Elastic constant C13 and Debye temperature across crystals of four elements

The table collects PBE results from the unnamed code for the elastic constant C13 and Debye temperature of 13 crystals of four elements.

| crystal | C13 (GPa) | elastic Debye temperature (K) |
|---|---|---|
| AlBPN (P3m1) | 55.1 | 908 |
| Nb2CrWN2 (P4mm) | 155.5 | 579 |
| LuYAl2O6 (P-3m1) | 143.4 | 562 |
| Li2NbBiO6 (R-3) | 83.7 | 519 |
| CaMgNb2P4 (P4/mmm) | 43.2 | 474 |
| Ti4CrFe2Ni (R3m) | 135.7 | 471 |
| MgGeSn2O6 (R3) | 73.5 | 403 |
| Sr3LiTaO6 (R-3c) | 42.4 | 392 |
| TiAu2MoO6 (P4/mmm) | 121.0 | 344 |
| Ga2InSbAs2 (P3m1) | 24.6 | 253 |
| In2BSb2P (P3m1) | 34.7 | 238 |
| Zn2Cd4TeS5 (P3m1) | 34.5 | 231 |
| Cs4TiGeCl12 (R-3m) | 5.3 | 124 |

With 155.5 GPa, Nb2CrWN2 tops the table in elastic constant C13, and Cs4TiGeCl12 comes last with 5.3 GPa. Crystals with a higher Debye temperature tend to have a higher elastic constant C13 as well, although the trend is not strict. AlBPN departs from this trend: its Debye temperature is higher than that of Ti4CrFe2Ni (908 K against 471 K), yet its elastic constant C13 is lower (55.1 GPa against 135.7 GPa). The elastic constant C13 separates CaMgNb2P4 (43.2 GPa) clearly from Ti4CrFe2Ni (135.7 GPa), even though their values of Debye temperature are nearly equal at 474 K and 471 K.